The table below lists the density, minimum optical phonon frequency and Fermi velocity of 7 crystals of space group Pmma, all calculated with r2SCAN in the unnamed code.

| crystal | density (g/cm³) | min. optical phonon at Γ (cm⁻¹) | mean Fermi velocity (×10⁵ m/s) |
|---|---|---|---|
| PtMo | 16.0 | 95.80 | 4.1 |
| NiW | 15.4 | 50.82 | 4.0 |
| VPt | 14.6 | 77.97 | 3.3 |
| AgMo | 10.4 | -123.17 | 4.0 |
| ZnPb | 9.2 | 35.92 | 10.9 |
| TiPd | 8.3 | 78.63 | 3.2 |
| MgZn | 4.3 | 86.36 | 10.2 |

As far as this table goes, the minimum optical phonon frequency and the density seem to be unrelated. PtMo has the highest minimum optical phonon frequency in the table, 95.80 cm⁻¹, and AgMo the lowest minimum optical phonon frequency, -123.17 cm⁻¹. VPt (77.97 cm⁻¹) and TiPd (78.63 cm⁻¹) are a near match in minimum optical phonon frequency. In density, however, they stand well apart, at 14.6 g/cm³ and 8.3 g/cm³.

In the table of phonon frequencies, a negative value stands for an imaginary frequency, which means the structure is not stable in this form.